# Crystals that contain nitrogen: calculated density and volume per atom

For 10 crystals that contain nitrogen we calculated the density and volume per atom with PBEsol, using VASP. The results are collected in the table below. The mean atomic mass follows from the formula, so it does not depend on the method used.

| crystal | density (g/cm³) | mean atomic mass (u) | volume per atom (Å³) |
|---|---|---|---|
| TaV2N3 (Cm) | 9.76 | 54 | 9.21 |
| Ni2NF (P-4m2) | 6.21 | 38 | 10.05 |
| InAlN2 (Pmmn) | 6.72 | 42 | 10.50 |
| HfNb3N4 (C2/m) | 9.78 | 64 | 10.89 |
| Zr3HfNb4N8 (P-6m2) | 8.83 | 58 | 11.00 |
| YAl4GaN6 (Cm) | 4.15 | 29 | 11.70 |
| Ga8AsN7 (P3m1) | 6.07 | 46 | 12.50 |
| Al5GaP2N4 (P3m1) | 3.36 | 27 | 13.30 |
| Y4AlN5 (I4/mmm) | 5.60 | 45 | 13.41 |
| Al2In3Sb4N (R3m) | 5.25 | 90 | 28.47 |

Of the crystals listed, Al2In3Sb4N has the largest volume per atom (28.47 Å³) and TaV2N3 has the smallest volume per atom (9.21 Å³). Sorting by density and by volume per atom gives broadly opposite orders, since crystals with a higher density tend to have a smaller volume per atom.

When HfNb3N4 and Ni2NF are compared, the tendency is reversed: HfNb3N4 has the higher density, 9.78 g/cm³ against 6.21 g/cm³, yet its volume per atom is larger, 10.89 Å³ against 10.05 Å³. Why is HfNb3N4 denser than Ni2NF when its volume per atom is larger? Its atoms are heavier on average, at 64 u compared with 38 u, and with density being mean atomic mass over volume per atom, the mass difference wins.